Calculated maximum shift of a host atom and outward shift of the neighbours of point defects in crystals that contain antimony

The table lists the maximum shift of a host atom and outward shift of the neighbours of 7 point defects in crystals that contain antimony. All values were calculated with r2SCAN in VASP.

| crystal | crystal structure | defect | max. shift of a host atom (Å) | mean outward shift of neighbours (Å) |
|---|---|---|---|---|
| Al3SbAs2 | I-4m2 | Al vacancy (next to 4 As), cell of 53 atoms | 0.064 | −0.01 |
| Ga5SbAs4 | Cm | Ga-on-As antisite (site 2 of 4), cell of 30 atoms | 0.074 | −0.03 |
| IrSb3 | Im-3 | Ir vacancy, cell of 31 atoms | 0.085 | −0.06 |
| GaAlSb2 | Pm | Sb-on-Ga antisite (site 2 of 3), cell of 24 atoms | 0.281 | 0.24 |
| Al3Ga3SbAs5 | Cm | As vacancy (site 2 of 5), cell of 23 atoms | 0.558 | −0.07 |
| K2Sb4S7 | C2/c | Sb-on-K antisite, cell of 26 atoms | 0.600 | −0.11 |
| In5Sb3As2 | R3m | As vacancy (site 1 of 2), cell of 29 atoms | 0.964 | −0.31 |

Crystals with a larger maximum shift of a host atom mostly have a smaller outward shift of the neighbours. Not every pair follows the trend. Take the Sb-on-Ga antisite in GaAlSb2 and the Ga-on-As antisite in Ga5SbAs4, with a maximum shift of a host atom of 0.281 Å and 0.074 Å. The outward shift of the neighbours values are 0.24 Å and −0.03 Å. So the outward shift of the neighbours of the Sb-on-Ga antisite in GaAlSb2 is larger, against the trend.